# Interlayer binding energy and electron affinity of sheets that contain selenium

The table lists interlayer binding energy and electron affinity for 6 sheets that contain selenium. All values were calculated with LDA in VASP.

| crystal | form | binding energy of the two layers (J/m²) | electron affinity (eV) |
|---|---|---|---|
| GaSe | turned 180°, Se over Se | 0.0660 | 4.01 |
| MoSe2 | parallel, Se over Se | 0.0806 | 4.14 |
| Sb2TeSe2 | parallel, Se over Se | 0.1149 | 4.87 |
| ZrSeS | turned 180°, Se over Zr | 0.1798 | 5.44 |
| WSe2 | turned 180°, Se over W | 0.2167 | 3.96 |
| PtSe2 | parallel, Se over a deeper Se | 0.3251 | 4.82 |

At 0.3251 J/m², the interlayer binding energy of PtSe2 is the highest in the table. The lowest is that of GaSe, at 0.0660 J/m². No clear relation between the electron affinity and the interlayer binding energy is seen in this table. The electron affinity of Sb2TeSe2 (4.87 eV) is close to that of PtSe2 (4.82 eV). Their interlayer binding energy, however, is 0.1149 J/m² and 0.3251 J/m² respectively.